# The bulk modulus, minimum direct gap, Debye temperature and Young's modulus of crystals that contain oxygen

For 15 crystals that contain oxygen, the bulk modulus, minimum direct gap, Debye temperature and Young's modulus were calculated with r2SCAN using the unnamed code, and the results are given in the following table.

| crystal | bulk modulus (GPa) | minimum direct gap (eV) | elastic Debye temperature (K) | Young's modulus (GPa) |
|---|---|---|---|---|
| LaYAl2O6 (Imm2) | 204 | 4.7 | 685 | 306.6 |
| GaInO3 (R32) | 202 | 2.5 | 511 | 214.8 |
| K2TaVO6 (Fm-3m) | 201 | 1.0 | 679 | 311.5 |
| GaIn2BiO6 (R3) | 169 | 2.9 | 391 | 157.3 |
| LuScAlBiO6 (R3) | 164 | 3.0 | 453 | 193.0 |
| La2Si3N4O3 (P-42_1m) | 163 | 3.6 | 597 | 226.5 |
| Ba2ZrSnO6 (P4/mmm) | 161 | 3.3 | 527 | 250.5 |
| TaAgO3 (Fd-3m) | 143 | 2.0 | 407 | 179.2 |
| Ca2TiSnO6 (Pmm2) | 133 | 3.7 | 498 | 144.4 |
| MnCO3 (R-3c) | 112 | 3.5 | 547 | 124.9 |
| ZrTiPb2O6 (P4mm) | 108 | 3.4 | 339 | 121.9 |
| Ba2LiReO6 (Fm-3m) | 94 | 2.4 | 369 | 124.9 |
| ZnTe2O5 (Pbcn) | 71 | 2.7 | 323 | 83.6 |
| CsLiWO4 (F-43m) | 37 | 5.1 | 219 | 37.8 |
| Ba8Sb4H2O (I4/mmm) | 35 | 1.0 | 209 | 54.1 |

Within this table, the Debye temperature showed no consistent dependence on the minimum direct gap.